Data: lattice parameter a and minimum direct gap of 8 crystals of space group I-43m that contain sulfur, each value calculated in VASP with r2SCAN.

```
crystal  a (Å)  minimum direct gap (eV)
Cu3SbS4  6.598                     0.79
Li3SbS4  6.838                     2.32
Na3AsS4  7.025                     1.96
Na3NbS4  7.128                     2.13
Na3TaS4  7.144                     2.54
Na3SbS4  7.165                     2.42
TaTl3S4  7.743                     2.95
K3SbS4   7.748                     2.73
```

In the table, K3SbS4 has the largest lattice parameter a, at 7.748 Å, and Cu3SbS4 has the smallest lattice parameter a, at 6.598 Å. In most cases, a crystal whose lattice parameter a is larger also has a larger minimum direct gap. Na3AsS4 and Li3SbS4 run against this tendency. Na3AsS4 has the larger lattice parameter a, 7.025 Å against 6.838 Å, but its minimum direct gap, 1.96 eV, is smaller than the 2.32 eV of Li3SbS4. Series with one element going down a group: Li3SbS4 6.838 Å, Na3SbS4 7.165 Å, K3SbS4 7.748 Å. The lattice parameter a rises throughout.